Crystals of space group Fd-3m: density and volume per atom

The following table contains density and volume per atom for 10 crystals of space group Fd-3m. The values were calculated with VASP 6.6.1 at the PBE level. The mean atomic mass given in the table is derived from the formula, not from the calculations.

| crystal | density (g/cm³) | mean atomic mass (u) | volume per atom (Å³) |
|---|---|---|---|
| BaY | 4.32 | 113 | 43.53 |
| Ti2Ga3 | 3.66 | 61 | 27.64 |
| NdMo | 9.10 | 120 | 21.91 |
| TiS2 | 3.13 | 37 | 19.79 |
| MoBr | 7.92 | 88 | 18.43 |
| Al | 2.57 | 27 | 17.46 |
| TaBe | 10.92 | 95 | 14.44 |
| Ti2C | 4.44 | 36 | 13.42 |
| C | 1.51 | 12 | 13.23 |
| Nb2B5 | 4.71 | 34 | 12.09 |

The mean atomic mass is mostly higher where the volume per atom is larger. An exception is formed by TiS2 and TaBe: the volume per atom of TiS2 (19.79 Å³) is larger than that of TaBe (14.44 Å³), yet its mean atomic mass (37 u) is lower than that of TaBe (95 u).